Results for crystals of space group Pm-3m that contain oxygen: band gap, volume per atom and density

The values below are band gap, volume per atom and density of 14 crystals of space group Pm-3m that contain oxygen, computed with PBEsol as implemented in Quantum ESPRESSO 7.5.

```
crystal  band gap (eV)  volume per atom (Å³)  density (g/cm³)
Li3OF            4.805                 9.711            1.909
CaMg3O4          3.518                10.654            3.448
Ca3MgO4          3.482                12.700            3.408
SrCa3O4          3.255                14.459            3.903
Sr4SeO3          2.474                20.778            4.770
Mg3ZnO4          2.246                 9.459            4.439
Ba3SrO4          1.987                20.020            5.843
Ba4SO3           1.822                24.235            5.390
Ca3ZnO4          1.173                12.630            4.102
SrCd3O4          0.000                13.904            7.298
ZnCd3O4          0.000                12.317            7.863
Cu3IO            0.000                14.265            7.765
Mg3CuO4          0.000                 9.264            4.492
Sr3PbO           0.000                26.802            6.023
```

Of all entries, ZnCd3O4 has the highest density, 7.863 g/cm³, and Li3OF the lowest, 1.909 g/cm³. Where the band gap is larger, the density is usually lower.

Compare Sr4SeO3 and Ca3ZnO4: the band gap is 2.474 eV for Sr4SeO3 and 1.173 eV for Ca3ZnO4, yet the density of Sr4SeO3, 4.770 g/cm³, is higher than that of Ca3ZnO4, 4.102 g/cm³. Averaged over the 4 crystals that contain calcium, the density is 3.715 g/cm³, compared with 5.579 g/cm³ for the rest.